The Poisson's ratio, elastic constant C11, shear modulus and elastic constant C44 of 9 crystals that contain gallium were calculated with PW91, using SIESTA, and are collected in the table.

| crystal | Poisson's ratio | C11 (GPa) | shear modulus (GPa) | C44 (GPa) |
|---|---|---|---|---|
| Ga2Pt (antifluorite) | 0.41 | 123.3 | 19.4 | 26.0 |
| YGaN2 (P-4m2) | 0.36 | 201.8 | 36.4 | 36.4 |
| LuGaIn2 (P4/mmm) | 0.32 | 93.8 | 24.8 | 27.0 |
| CaGa2Se4 (I-4) | 0.29 | 64.4 | 13.1 | 15.8 |
| GaAlN2 (P3m1) | 0.25 | 334.3 | 109.0 | 95.5 |
| GaH2F (P4/mmm) | 0.24 | 137.8 | 39.0 | 20.2 |
| YGa2 (P6/mmm) | 0.22 | 169.7 | 51.8 | 52.2 |
| GaBP2 (R3m) | 0.20 | 191.9 | 73.5 | 66.0 |
| LaGa2 (P6/mmm) | 0.20 | 151.6 | 51.2 | 52.2 |

Crystals with a higher shear modulus mostly have a lower Poisson's ratio. The tendency does not hold for GaAlN2 and LaGa2. Although GaAlN2 has the higher shear modulus of the two (109.0 GPa, 51.2 GPa), its Poisson's ratio of 0.25 is higher than the 0.20 of LaGa2.